We calculated the minimum direct gaps of 8 crystals of space group I-4m2 that contain oxygen with LDA, using GPAW. The results are summarized in the table. Structural relaxation was done beforehand, with PBE. The mean atomic mass is not a result of the calculations. It follows directly from the formula.

```
crystal,mean atomic mass (u),minimum direct gap (eV)
YTaGe2O8,45,3.453
LuNbSi2O8,38,2.740
ZrHfSi2O8,38,4.926
LaNbSi2O8,35,2.308
YNbSi2O8,30,2.655
ZrTiO4,34,2.429
Hf2SiSnO8,53,3.231
YTaSi2O8,38,3.383
```

Crystals with a higher mean atomic mass tend to have a larger minimum direct gap as well. The trend does not hold for Hf2SiSnO8 and ZrHfSi2O8. Although Hf2SiSnO8 has a higher mean atomic mass (53 u versus 38 u), its minimum direct gap is smaller, at 3.231 eV compared with 4.926 eV.